Table below has 13 sheets that contain iodine. Columns: band gap, electron affinity and energy above the bulk. All values calculated with rev-vdW-DF2 in Quantum ESPRESSO 7.5.

| crystal | form | band gap (eV) | electron affinity (eV) | energy above the bulk (J/m²) |
|---|---|---|---|---|
| TlAuI4 | 2 layers | 0.276 | 5.7 | 0.2 |
| La2GeI2 | 3 layers | 0.366 | 4.6 | 0.2 |
| Ge2IN | single layer | 0.884 | 4.4 | 0.3 |
| Sn2SbS2I3 | 2 layers | 0.961 | 4.6 | 0.3 |
| GeSnPI | single layer | 1.094 | 4.3 | 0.3 |
| BiIO | 2 layers | 1.448 | 5.0 | 0.3 |
| GeI2 | 4 layers | 1.983 | 4.0 | 0.2 |
| SbI3 | single layer | 2.163 | 4.2 | 0.2 |
| TlI | 3 layers | 2.166 | 3.1 | 0.3 |
| CdI2 | 4 layers | 2.219 | 4.2 | 0.2 |
| PbI2 | 4 layers | 2.256 | 4.1 | 0.2 |
| PbIF | single layer | 2.261 | 4.4 | 0.2 |
| InI | single layer | 2.301 | 2.7 | 0.3 |

Crystals with a larger band gap mostly have a smaller electron affinity. Not without exceptions. PbIF and GeI2 go against this. Band gap: 2.261 eV for PbIF, 1.983 eV for GeI2. Electron affinity: 4.4 eV for PbIF, 4.0 eV for GeI2. So PbIF has the larger band gap but the larger electron affinity.

A further exception is BiIO versus Ge2IN. BiIO has band gap 1.448 eV and electron affinity 5.0 eV. Ge2IN has band gap 0.884 eV and electron affinity 4.4 eV. The larger band gap goes with the larger electron affinity here too. For electron affinity, TlAuI4 is at the top with 5.7 eV and InI at the bottom with 2.7 eV.